For this exercise we calculated the mean nearest-neighbour distance, band gap and density of 10 crystals that contain zinc with r2SCAN, using the unnamed plane-wave code, and collected the results in the table. No calculation is behind the mean atomic mass. The formula of each crystal determines it.

```
crystal   structure  mean atomic mass (u)  mean nearest-neighbour distance (Å)  band gap (eV)  density (g/cm³)
Zn2SiO4      spinel                 31.83                                 1.78          3.340             5.48
Mg3Zn3N4       P2/m                 32.51                                 1.96          1.334             4.50
CaZnNiP2      I-4m2                 45.22                                 2.49          0.000             4.59
ZnMoN2        P-3m1                 47.34                                 2.09          0.000             7.79
Zn2SnO3        P3m1                 49.58                                 2.02          0.223             5.79
ZnSe         P6_3mc                 72.18                                 2.45          1.877             5.27
MgZnTe2      P4/mmm                 86.22                                 2.92          0.000             5.73
La2MgZn      P4/mmm                 91.88                                 3.34          0.000             5.32
BaZn      CsCl type                101.36                                 3.53          0.000             4.96
HgZnTe2      P6_3mc                130.29                                 2.70          0.391             6.78
```

Compare the mean nearest-neighbour distance with the band gap: where the first is larger, the second is usually smaller. Compare HgZnTe2 with ZnMoN2. Although HgZnTe2 has the larger mean nearest-neighbour distance of the two (2.70 Å against 2.09 Å), its band gap of 0.391 eV is larger than the 0.000 eV of ZnMoN2. A second exception is ZnSe compared with Zn2SnO3: the mean nearest-neighbour distance of ZnSe is larger (2.45 Å against 2.02 Å), yet its band gap is larger (1.877 eV against 0.223 eV). Although CaZnNiP2 and ZnSe agree closely in mean nearest-neighbour distance (2.49 Å and 2.45 Å), the band gap of CaZnNiP2 is 0.000 eV and that of ZnSe is 1.877 eV.